Table 1 gives calculated values of formation energy, mean nearest-neighbour distance and density for 14 crystals of space group Pmm2 that contain tellurium. The calculations used MACE-MPA-0 and were run in MACE. The mean atomic mass is included for reference. It is obtained from the formula rather than computed.

```
crystal	formation energy (eV/atom)	mean nearest-neighbour distance (Å)	mean atomic mass (u)	density (g/cm³)
Mg6Te2SeS3	-1.1906	2.57	48.02	2.901
Zn4TeSeS2	-0.6705	2.45	66.53	4.746
MgZn3Te4	-0.5886	2.70	91.36	4.889
Zn4Te2SeS	-0.5892	2.49	78.47	5.048
Zn3CdTe2SeS	-0.5719	2.53	84.35	5.125
Ge2Sn2TeSeS2	-0.2526	2.71	81.67	5.145
ZnCd3Te2SeS	-0.5475	2.61	96.11	5.232
Cd4Te2SeS	-0.5398	2.70	101.98	5.266
Sc3Ge2BiTe4Se4	-0.7885	2.77	93.96	5.562
Cd2Sn2TeSe2S	-0.4143	2.89	97.48	6.144
SnPbTeS	-0.3763	2.94	121.39	6.343
Sn2Pb2TeSeS2	-0.4282	2.90	115.31	6.368
CdHg3Te3S	-0.2384	2.75	141.13	6.817
Hg4Te2SeS	-0.1689	2.71	146.07	7.345
```

The mean nearest-neighbour distance ranges from 2.45 Å for Zn4TeSeS2 to 2.94 Å for SnPbTeS. Where the mean nearest-neighbour distance is larger, the density is usually higher as well. A counterexample is found in Cd2Sn2TeSe2S and Hg4Te2SeS. With 2.89 Å against 2.71 Å, Cd2Sn2TeSe2S has the larger mean nearest-neighbour distance. With 6.144 g/cm³ against 7.345 g/cm³, its density is still lower than that of Hg4Te2SeS. The mean nearest-neighbour distance is almost identical for MgZn3Te4 (2.70 Å) and Hg4Te2SeS (2.71 Å). The density, by contrast, is 4.889 g/cm³ for MgZn3Te4 and 7.345 g/cm³ for Hg4Te2SeS.